Using MACE 0.3.16 with MACE-MPA-0, I obtained minimum optical phonon frequency and mean nearest-neighbour distance for 9 crystals of three elements. These are listed in the table.

```
crystal               min. optical phonon at Γ (cm⁻¹)  mean nearest-neighbour distance (Å)
Au2PdSn3 (P-3m1)                                   28                                2.803
NiPd3Ge4 (Pm)                                      78                                2.473
Pd8SiGe3 (Pmm2)                                   -80                                2.514
Li5TaSe5 (C2/m)                                   -70                                2.575
Mn5NiO8 (R-3m)                                   -237                                2.016
Ti2InCu (I4/mmm)                                  103                                2.839
CeSeO (half-Heusler)                             -136                                2.755
Al4CoRh (P4/mmm)                                  121                                2.467
Ga3InSb4 (Cm)                                      43                                2.704
```

In this table, knowing the minimum optical phonon frequency of a crystal tells me little about its mean nearest-neighbour distance. Of all the crystals, Al4CoRh has the highest minimum optical phonon frequency, at 121 cm⁻¹, and Mn5NiO8 has the lowest, at -237 cm⁻¹. Any frequency below zero in the following table stands for an imaginary phonon mode. When I find one, I conclude that the structure is not stable in this form.